# Table of density of states near the Fermi level and change in volume per atom for point defects in crystals that contain lithium

For this exercise we computed the density of states near the Fermi level and change in volume per atom of 16 point defects in crystals that contain lithium with r2SCAN, using VASP 6.6.1, and collected the results in the following table.

```json
[
  {"crystal": "Li2GaRh", "crystal structure": "F-43m", "defect": "Pd-doped, cell of 32 atoms", "DOS within 0.4 eV of the Fermi level (states/eV per atom)": 0.33, "change in volume (%)": 0.70},
  {"crystal": "LiAlGe", "crystal structure": "half-Heusler", "defect": "Sb-doped, cell of 48 atoms", "DOS within 0.4 eV of the Fermi level (states/eV per atom)": 0.09, "change in volume (%)": 1.33},
  {"crystal": "LiGa2Ni", "crystal structure": "Heusler", "defect": "Ru-doped, cell of 32 atoms", "DOS within 0.4 eV of the Fermi level (states/eV per atom)": 0.30, "change in volume (%)": 1.40},
  {"crystal": "LiAl2Pd", "crystal structure": "Heusler", "defect": "Mn-doped, cell of 32 atoms", "DOS within 0.4 eV of the Fermi level (states/eV per atom)": 0.24, "change in volume (%)": -0.73},
  {"crystal": "LiPd2Sn", "crystal structure": "Heusler", "defect": "Pt-doped, cell of 32 atoms", "DOS within 0.4 eV of the Fermi level (states/eV per atom)": 0.38, "change in volume (%)": 0.01},
  {"crystal": "Na2LiF4", "crystal structure": "spinel", "defect": "12.5% In", "DOS within 0.4 eV of the Fermi level (states/eV per atom)": 1.18, "change in volume (%)": -0.01},
  {"crystal": "LiPd2Ge", "crystal structure": "Heusler", "defect": "Co-doped, cell of 32 atoms", "DOS within 0.4 eV of the Fermi level (states/eV per atom)": 0.39, "change in volume (%)": -1.00},
  {"crystal": "CaLi2ZrAs4", "crystal structure": "P4mm", "defect": "12.5% Mg", "DOS within 0.4 eV of the Fermi level (states/eV per atom)": 0.23, "change in volume (%)": 1.05},
  {"crystal": "LiBi", "crystal structure": "P4/mmm", "defect": "Ag-doped, cell of 32 atoms", "DOS within 0.4 eV of the Fermi level (states/eV per atom)": 0.32, "change in volume (%)": -1.37},
  {"crystal": "LiTi2O4", "crystal structure": "spinel", "defect": "12.5% Cl", "DOS within 0.4 eV of the Fermi level (states/eV per atom)": 0.48, "change in volume (%)": 7.30},
  {"crystal": "LiAl2Rh", "crystal structure": "Heusler", "defect": "Ge-doped, cell of 32 atoms", "DOS within 0.4 eV of the Fermi level (states/eV per atom)": 0.34, "change in volume (%)": -0.06},
  {"crystal": "Li2CuP", "crystal structure": "P6_3/mmc", "defect": "Mg-doped, cell of 32 atoms", "DOS within 0.4 eV of the Fermi level (states/eV per atom)": 0.07, "change in volume (%)": 0.62},
  {"crystal": "Li3Ti4O8", "crystal structure": "C2/m", "defect": "12.5% Hf", "DOS within 0.4 eV of the Fermi level (states/eV per atom)": 0.25, "change in volume (%)": 2.27},
  {"crystal": "Li2AuGe", "crystal structure": "F-43m", "defect": "Ag-doped, cell of 32 atoms", "DOS within 0.4 eV of the Fermi level (states/eV per atom)": 0.24, "change in volume (%)": 0.34},
  {"crystal": "Li2InNi", "crystal structure": "F-43m", "defect": "12.5% Co", "DOS within 0.4 eV of the Fermi level (states/eV per atom)": 0.44, "change in volume (%)": 0.86},
  {"crystal": "LiHg", "crystal structure": "CsCl type", "defect": "Ag-doped, cell of 32 atoms", "DOS within 0.4 eV of the Fermi level (states/eV per atom)": 0.29, "change in volume (%)": -1.12}
]
```

The density of states near the Fermi level ranges from 0.07 states/eV per atom for Mg-doped Li2CuP up to 1.18 states/eV per atom for Na2LiF4 with 12.5% In. If you compare the density of states near the Fermi level with the change in volume per atom, you will not find a consistent pattern in this table.